## Table of volume per atom and density for elemental crystals

The table lists 16 elemental crystals together with their volume per atom and density, calculated with PBE+D3(BJ) in VASP 6.6.1.

| crystal | structure | volume per atom (Å³) | density (g/cm³) |
|---|---|---|---|
| As | R-3m | 20.94 | 5.9 |
| Al | I4mm | 15.79 | 2.8 |
| Si | fcc | 13.64 | 3.4 |
| C | P-1 | 9.12 | 2.2 |
| Cl | Pm-3m | 22.45 | 2.6 |
| Cr | Cmcm | 11.48 | 7.5 |
| Ag | Pm-3m | 19.62 | 9.1 |
| B | Cm | 7.72 | 2.3 |
| Ga | I4/mmm | 17.87 | 6.5 |
| Cl | diamond | 32.16 | 1.8 |
| Rh | P6_3/mmc | 13.66 | 12.5 |
| P | Imma | 14.28 | 3.6 |
| Br | I4/mmm | 28.91 | 4.6 |
| O | Fmmm | 11.40 | 2.3 |
| S | R-3m | 16.08 | 3.3 |
| Mo | diamond | 21.99 | 7.2 |

For the crystals in the table, the density does not follow the volume per atom in any evident way. For any crystal, density follows from two quantities: the mean atomic mass and the volume per atom. Dividing the first, in u, by the second, in Å³, and multiplying by 1.6605 gives the density in g/cm³. A similar volume per atom does not imply a similar density. For Si and Rh the volume per atom is 13.64 Å³ and 13.66 Å³, while the density is 3.4 g/cm³ and 12.5 g/cm³.